### Table of band gaps for crystals that contain lead

This table contains calculated values of the band gaps for 9 crystals that contain lead. The calculations were made with HISS in the unnamed code. Relaxation of the crystal structures had been carried out with r2SCAN in advance. The mean atomic mass column follows directly from the formula, not from the calculations.

| crystal | band gap (eV) | mean atomic mass (u) |
|---|---|---|
| CdPb2Te2Se (I4/mmm) | 0.44 | 143.5 |
| FePb (P6/mmm) | 0.00 | 131.5 |
| MgPb2Te2Se (I4/mmm) | 1.29 | 128.8 |
| CsRbPb2Br6 (Pmn2_1) | 3.96 | 111.2 |
| RbPbBr3 (Pnma) | 3.93 | 106.5 |
| Nb6PbSe16 (Amm2) | 0.00 | 88.2 |
| NiPbO2 (Cmcm) | 2.88 | 74.5 |
| Nb6PbS16 (Amm2) | 0.00 | 55.5 |
| Nb6PbO16 (Amm2) | 3.60 | 44.4 |

Crystals that contain selenium, 3 in number, have a mean band gap of 0.58 eV. For the others the mean is 2.40 eV. No clear relation between the band gap and the mean atomic mass is seen in this table.